Calculated formation energy, density, volume per atom and density of states near the Fermi level for crystals of space group Pmmm

The values in the following table are formation energy, density, volume per atom and density of states near the Fermi level for 11 crystals of space group Pmmm, all computed with PBE in VASP.

| crystal | formation energy (eV/atom) | density (g/cm³) | volume per atom (Å³) | DOS within 0.2 eV of the Fermi level (states/eV per atom) |
|---|---|---|---|---|
| MgZnHg2O4 | -0.8663 | 8.881 | 13.0 | 0.2 |
| BaSrZrRuO6 | -2.5474 | 6.196 | 13.8 | 0.2 |
| MnZnPd2 | -0.3941 | 9.380 | 14.7 | 0.3 |
| Ta3NbC4 | -0.6424 | 12.629 | 11.2 | 0.3 |
| Mn2Al4NiAg | -0.2867 | 5.839 | 13.7 | 0.4 |
| HfTi2TaSi4 | -0.4223 | 7.487 | 15.7 | 0.6 |
| TiTaAl2 | -0.3258 | 7.124 | 16.5 | 0.6 |
| Hf2VWSi4 | -0.2022 | 9.351 | 15.6 | 0.7 |
| Mn2HgGe | 0.2094 | 9.999 | 15.9 | 0.7 |
| MnCoNi2 | -0.0135 | 8.540 | 11.2 | 0.9 |
| TiTaCu2 | 0.0467 | 10.028 | 14.7 | 1.0 |

Among the 3 crystals that contain titanium, the mean density of states near the Fermi level is 0.7 states/eV per atom, compared with 0.5 states/eV per atom for the remaining ones. In most pairs of crystals, the one with the higher density of states near the Fermi level also has the higher formation energy. The tendency does not hold for HfTi2TaSi4 and Mn2Al4NiAg. Although HfTi2TaSi4 has the higher density of states near the Fermi level, 0.6 states/eV per atom compared with 0.4 states/eV per atom, its formation energy of -0.4223 eV/atom is lower than the -0.2867 eV/atom of Mn2Al4NiAg.

It should be kept in mind that calculations like these do not show which of the crystals can be made. Some have so far been described only on paper.